## Calculated values of distance to the site's neighbours and change in volume per atom for point defects in crystals that contain phosphorus

For 10 point defects in crystals that contain phosphorus, we calculated the distance to the site's neighbours and change in volume per atom with LDA, using GPAW 26.7.0. The results are given below.

```json
[
  {"crystal": "Ga3In3As5P", "crystal structure": "Pmm2", "defect": "20% S", "mean distance to neighbours (Å)": 2.525, "change in volume (%)": 0.48},
  {"crystal": "AlInSbP", "crystal structure": "Pm", "defect": "12.5% Ge", "mean distance to neighbours (Å)": 2.488, "change in volume (%)": -1.47},
  {"crystal": "Ta2AsP", "crystal structure": "Imm2", "defect": "25% Hf", "mean distance to neighbours (Å)": 2.585, "change in volume (%)": 3.13},
  {"crystal": "InTlP2", "crystal structure": "Cm", "defect": "25% Ge, −2% biaxial strain in the (11-20) plane", "mean distance to neighbours (Å)": 2.597, "change in volume (%)": 0.40},
  {"crystal": "Ta2Nb2AsP3", "crystal structure": "C2", "defect": "W-doped, cell of 32 atoms", "mean distance to neighbours (Å)": 2.502, "change in volume (%)": -0.57},
  {"crystal": "GaP", "crystal structure": "zinc blende", "defect": "Se-doped, cell of 32 atoms", "mean distance to neighbours (Å)": 2.508, "change in volume (%)": 1.02},
  {"crystal": "ZnCdPF", "crystal structure": "P-6m2", "defect": "Se-doped, cell of 32 atoms", "mean distance to neighbours (Å)": 2.520, "change in volume (%)": 1.49},
  {"crystal": "Ga2AsP", "crystal structure": "P-4m2", "defect": "Ge-doped, cell of 32 atoms", "mean distance to neighbours (Å)": 2.387, "change in volume (%)": 0.02},
  {"crystal": "InP", "crystal structure": "zinc blende", "defect": "Hg-doped, cell of 32 atoms", "mean distance to neighbours (Å)": 2.504, "change in volume (%)": -0.28},
  {"crystal": "AlP", "crystal structure": "zinc blende", "defect": "Se-doped, cell of 32 atoms", "mean distance to neighbours (Å)": 2.514, "change in volume (%)": 0.30}
]
```

Values of the distance to the site's neighbours lie between 2.387 Å, for Ge-doped Ga2AsP, and 2.597 Å, for InTlP2 with 25% Ge. A larger change in volume per atom is, in most cases, accompanied by a larger distance to the site's neighbours. Se-doped ZnCdPF departs from this trend. Its change in volume per atom is larger than that of InTlP2 with 25% Ge (1.49 % against 0.40 %), yet its distance to the site's neighbours is smaller (2.520 Å against 2.597 Å). A second exception is found for Ge-doped Ga2AsP and W-doped Ta2Nb2AsP3. Ge-doped Ga2AsP has the larger change in volume per atom of the two (0.02 % against -0.57 %), yet its distance to the site's neighbours is smaller than that of W-doped Ta2Nb2AsP3 (2.387 Å against 2.502 Å). The mean distance to the site's neighbours is 2.473 Å among the 3 crystals that contain gallium and 2.530 Å among the rest.